The table lists the work function, mean nearest-neighbour distance, density of states near the Fermi level and surface energy of 9 films with (001) faces, calculated with WC in SIESTA 5.4.2.

```
crystal       crystal structure    film  work function (eV)  mean nearest-neighbour distance (Å)  DOS within 0.2 eV of the Fermi level (states/eV per atom)  surface energy (J/m²)
VO2(001)               P4_2/mnm   5.4 Å               4.962                                 1.79                                                      0.699                   1.32
MoO2(001)              P4_2/mnm   5.4 Å               4.127                                 1.90                                                      0.304                   1.47
TiAl2(001)             I4_1/amd  18.1 Å               4.048                                 2.72                                                      0.449                   1.83
PdSi(001)                  Pnma  15.4 Å               4.606                                 2.44                                                      0.381                   1.88
CrO2(001)              P4_2/mnm   7.2 Å               5.810                                 1.78                                                      0.141                   1.91
Al2CoNi(001)               P2_1  13.7 Å               4.327                                 2.38                                                      0.725                   2.83
FeCo(001)                  Cmme   7.9 Å               4.629                                 2.38                                                      1.297                   3.11
VNi2(001)                  Immm   3.8 Å               4.542                                 2.49                                                      2.037                   3.48
AgW2(001)                  Fmmm   6.9 Å               5.439                                 2.71                                                      0.957                   4.16
```

The highest surface energy here belongs to AgW2(001) (4.16 J/m²), and the lowest to VO2(001) (1.32 J/m²). As a rule, though not always, a higher surface energy comes with a higher density of states near the Fermi level. Compare CrO2(001) and VO2(001): the surface energy is higher for CrO2(001) (1.91 J/m² as opposed to 1.32 J/m²), yet the density of states near the Fermi level of CrO2(001) is lower, at 0.141 states/eV per atom against 0.699 states/eV per atom.